**Work function, maximum atomic spin moment and density of states near the Fermi level computed for films that contain palladium**

Here are 16 films that contain palladium. For each I give the work function, maximum atomic spin moment and density of states near the Fermi level as I calculated them at the PBEsol level with VASP.

| crystal | crystal structure | film | work function (eV) | max. spin moment of an atom (μB) | DOS within 0.2 eV of the Fermi level (states/eV per atom) |
|---|---|---|---|---|---|
| NiPd(10-10) | R-3m | 5.4 Å | 4.904 | 0.9 | 1.685 |
| NiAuPd2(110) | – | 8 Å, Au at the surface | 5.361 | 0.8 | 1.387 |
| FePdRh2(110) | – | 8 Å, Fe at the surface | 4.867 | 3.2 | 1.371 |
| FeNiPd(010) | Imm2 | 3.5 Å | 4.688 | 3.0 | 1.321 |
| Co3Pd(100) | Imm2 | 6.4 Å | 4.585 | 2.0 | 1.275 |
| CoNiPd(11-20) | P3m1 | 6.5 Å | 4.634 | 2.0 | 1.206 |
| CoPd(11-20) | WC type | 8.0 Å | 4.693 | 2.0 | 1.193 |
| VPd3(100) | I4/mmm | 5.7 Å | 4.705 | 1.6 | 1.101 |
| Co4Pd3(100) | C2/m | 10.4 Å | 4.744 | 1.9 | 1.090 |
| Co3Pd2(0001) | – | 10 Å, Pd at the surface | 5.143 | 1.7 | 1.073 |
| FeCoPd(110) | I4mm | 9.7 Å | 4.784 | 3.0 | 1.068 |
| MnFeNiPd(110) | P4mm | 3.8 Å | 4.640 | 3.9 | 0.906 |
| Co2Pd(0001) | – | 12 Å, Pd at the surface | 5.158 | 1.7 | 0.891 |
| CrPdSiSb(10-10) | – | 7 Å, Si at the surface | 4.496 | 3.0 | 0.625 |
| Mn2AgPdAs2(001) | P-4m2 | 19.5 Å | 4.087 | 4.0 | 0.495 |
| MnPdTe2(11-20) | P-3m1 | 8.3 Å | 4.670 | 3.5 | 0.491 |

The spread in work function is set by NiAuPd2(110), at 5.361 eV, and Mn2AgPdAs2(001), at 4.087 eV. Where the maximum atomic spin moment is larger, the work function is mostly smaller. I'd point out FePdRh2(110) and Co3Pd(100) as a counterexample. FePdRh2(110) has a maximum atomic spin moment of 3.2 μB and Co3Pd(100) one of 2.0 μB, while their work functions are 4.867 eV and 4.585 eV, so the work function of FePdRh2(110) is larger. FeNiPd(010) and CoNiPd(11-20) likewise do not fit. Although the maximum atomic spin moment of FeNiPd(010) is larger (3.0 μB versus 2.0 μB), FeNiPd(010) has a work function of 4.688 eV, which is larger than the 4.634 eV I got for CoNiPd(11-20). If I take only the 3 crystals that contain manganese, the work function averages 4.466 eV. The others average 4.828 eV.